The table below lists the surface energy and mean nearest-neighbour distance of 16 films with (0001) faces, calculated with LDA in VASP 6.6.1.

```json
[
  {"crystal": "Si3N4(0001)", "crystal structure": "P6_3/m", "film": "4.3 Å", "surface energy (J/m²)": 3.272, "mean nearest-neighbour distance (Å)": 1.662},
  {"crystal": "WSi2(0001)", "crystal structure": "P6_222", "film": "11.0 Å", "surface energy (J/m²)": 2.279, "mean nearest-neighbour distance (Å)": 2.483},
  {"crystal": "Al2O3(0001)", "crystal structure": "R-3c", "film": "12.9 Å", "surface energy (J/m²)": 2.078, "mean nearest-neighbour distance (Å)": 1.805},
  {"crystal": "Fe3Ge(0001)", "crystal structure": "P6_3/mmc", "film": "4.0 Å", "surface energy (J/m²)": 2.003, "mean nearest-neighbour distance (Å)": 2.386},
  {"crystal": "Al3Ni2(0001)", "crystal structure": "P-3m1", "film": "14.8 Å", "surface energy (J/m²)": 1.914, "mean nearest-neighbour distance (Å)": 2.394},
  {"crystal": "Ni3Sn(0001)", "crystal structure": "P6_3/mmc", "film": "6.3 Å", "surface energy (J/m²)": 1.810, "mean nearest-neighbour distance (Å)": 2.500},
  {"crystal": "Ti3Pb(0001)", "crystal structure": "P6_3/mmc", "film": "4.7 Å", "surface energy (J/m²)": 1.574, "mean nearest-neighbour distance (Å)": 2.703},
  {"crystal": "GaInO3(0001)", "crystal structure": "R-3", "film": "14.0 Å", "surface energy (J/m²)": 1.398, "mean nearest-neighbour distance (Å)": 1.969},
  {"crystal": "MgSnO3(0001)", "crystal structure": "R-3", "film": "13.9 Å", "surface energy (J/m²)": 1.167, "mean nearest-neighbour distance (Å)": 1.993},
  {"crystal": "La3Sc(0001)", "crystal structure": "P6_3/mmc", "film": "8.5 Å", "surface energy (J/m²)": 1.008, "mean nearest-neighbour distance (Å)": 3.355},
  {"crystal": "Ti3AgS3(0001)", "crystal structure": "P6_3/mmc", "film": "4.5 Å", "surface energy (J/m²)": 0.909, "mean nearest-neighbour distance (Å)": 2.373},
  {"crystal": "Mg3Sn(0001)", "crystal structure": "P6_3/mmc", "film": "7.7 Å", "surface energy (J/m²)": 0.590, "mean nearest-neighbour distance (Å)": 3.093},
  {"crystal": "Te(0001)", "crystal structure": "P3_221", "film": "9.9 Å", "surface energy (J/m²)": 0.557, "mean nearest-neighbour distance (Å)": 2.806},
  {"crystal": "Pb(0001)", "crystal structure": "hcp", "film": "8.8 Å", "surface energy (J/m²)": 0.536, "mean nearest-neighbour distance (Å)": 3.410},
  {"crystal": "Sb(0001)", "crystal structure": "R-3m", "film": "14.7 Å", "surface energy (J/m²)": 0.363, "mean nearest-neighbour distance (Å)": 2.911},
  {"crystal": "Bi(0001)", "crystal structure": "R-3m", "film": "11.5 Å", "surface energy (J/m²)": 0.355, "mean nearest-neighbour distance (Å)": 3.049}
]
```

- In terms of surface energy, Si3N4(0001) comes out on top with 3.272 J/m², and Bi(0001) at the bottom with 0.355 J/m².
- Where a crystal has a higher surface energy than another, its mean nearest-neighbour distance is in most cases smaller.
- A counterexample is given by WSi2(0001) and GaInO3(0001). Although WSi2(0001) has the higher surface energy (2.279 J/m² against 1.398 J/m²), a larger mean nearest-neighbour distance is obtained for it (2.483 Å against 1.969 Å).